# Mean nearest-neighbour distance, longitudinal speed of sound and formation energy for a set of crystals of space group I4/mmm that contain oxygen

The following values of mean nearest-neighbour distance, longitudinal speed of sound and formation energy were calculated for 10 crystals of space group I4/mmm that contain oxygen with MACE-MPA-0, using MACE 0.3.16. The mean atomic mass is derived from the formula of each crystal and is not a calculated quantity.

```
crystal        mean nearest-neighbour distance (Å)  longitudinal speed of sound (km/s)  mean atomic mass (u)  formation energy (eV/atom)
Ti2N2O                                        1.90                                 7.9                    28                       −2.06
Li2Ta2CdO7                                    2.05                                 5.5                    50                       −2.51
Ba4ZnCu2HgO8                                  2.14                                 4.0                    67                       −1.81
Ba4ZrHfTi2O12                                 2.20                                 6.7                    55                       −3.32
Ba3Sc2O6                                      2.23                                 5.4                    54                       −3.17
Na5In3O4                                      2.27                                 4.4                    44                       −1.03
Ba3In2O6                                      2.29                                 4.6                    67                       −2.27
Ba2PdPbO4                                     2.32                                 4.0                    82                       −1.75
Mg4Bi2O                                       2.39                                 3.5                    76                       −0.89
Cs5RbBr2O2                                    3.11                                 2.8                    94                       −1.36
```

- The longitudinal speed of sound is mostly lower where the mean nearest-neighbour distance is larger, though not in every case.
- The tendency does not hold for Ba3In2O6 and Ba4ZnCu2HgO8. Although Ba3In2O6 has the larger mean nearest-neighbour distance, 2.29 Å compared with 2.14 Å, its longitudinal speed of sound of 4.6 km/s is higher than the 4.0 km/s of Ba4ZnCu2HgO8.
- The longitudinal speed of sound ranges from 2.8 km/s for Cs5RbBr2O2 to 7.9 km/s for Ti2N2O.